**Calculated band gap and bulk modulus for crystals that contain silicon**

For this exercise we calculated the band gap and bulk modulus of 10 crystals that contain silicon with r2SCAN, using the unnamed code, and collected the results in the table. The mean atomic mass in the table is not a result of the calculations. It follows from the formula alone.

| crystal | structure | band gap (eV) | mean atomic mass (u) | bulk modulus (GPa) |
|---|---|---|---|---|
| Si4GeC5 | P3m1 | 2.0 | 24.5 | 220.0 |
| Si4SnC5 | P3m1 | 1.1 | 29.1 | 202.2 |
| TiSi2 | Fddd | 0.0 | 34.7 | 149.3 |
| CoSi2 | fluorite | 0.0 | 38.4 | 197.0 |
| Si3Sn3N8 | Imm2 | 2.0 | 39.5 | 233.7 |
| BaSiO3 | cubic perovskite | 2.3 | 42.7 | 205.1 |
| TiTaSi4 | F222 | 0.0 | 56.9 | 170.0 |
| TiTaSi4 | P2/c | 0.0 | 56.9 | 170.0 |
| GdSiO | R-3m | 0.7 | 67.1 | 109.0 |
| TaSi2 | Fddd | 0.0 | 79.0 | 175.7 |

The bulk modulus ranges from 109.0 GPa for GdSiO to 233.7 GPa for Si3Sn3N8. In most cases, the crystal with the larger band gap also has the higher bulk modulus. Compare GdSiO with CoSi2. Although GdSiO has the larger band gap of the two (0.7 eV against 0.0 eV), its bulk modulus of 109.0 GPa is lower than the 197.0 GPa of CoSi2.